Listed here are the band gap and lattice parameter c of 11 crystals of space group P-1 that contain tellurium, as obtained from PBEsol calculations run in VASP. The mean atomic mass column needs no calculation, since it follows from the formula alone.

```
crystal       band gap (eV)  mean atomic mass (u)    c (Å)
Pd2PtSnTe4             0.00                 129.6   8.4009
Sn2Sb2Te5              0.00                 124.3  11.5215
Li4TeO5                2.87                  23.5   7.7666
K4TeO5                 1.88                  36.4   9.3201
Ag4TeO5                0.00                  63.9   8.4379
Sn3TeSeS2              0.00                  89.5   7.8983
Ca4ZrHf3Te12           0.15                 115.9  10.6171
Cs2SiTe4               1.19                 114.9  10.2529
Na4TeO5                2.10                  30.0   8.5339
TiGeTe4O12             3.01                  45.7   7.5181
Pt2Te3Se               0.00                 142.0   7.9455
```

The series Li4TeO5 2.87 eV, Na4TeO5 2.10 eV, K4TeO5 1.88 eV replaces one element by the next heavier member of its group each time. The band gap drops with every replacement. There is a tendency for the band gap to be smaller when the mean atomic mass is higher. The tendency does not hold for Ca4ZrHf3Te12 and Ag4TeO5. With 115.9 u against 63.9 u, Ca4ZrHf3Te12 has the higher mean atomic mass, but with 0.15 eV against 0.00 eV, its band gap is larger. If we separate the 5 crystals that contain oxygen from the rest, their mean band gap is 1.97 eV, against 0.22 eV for the rest. Keep in mind that such calculations cannot tell us whether every one of these crystals can actually be made. Some are known only on paper.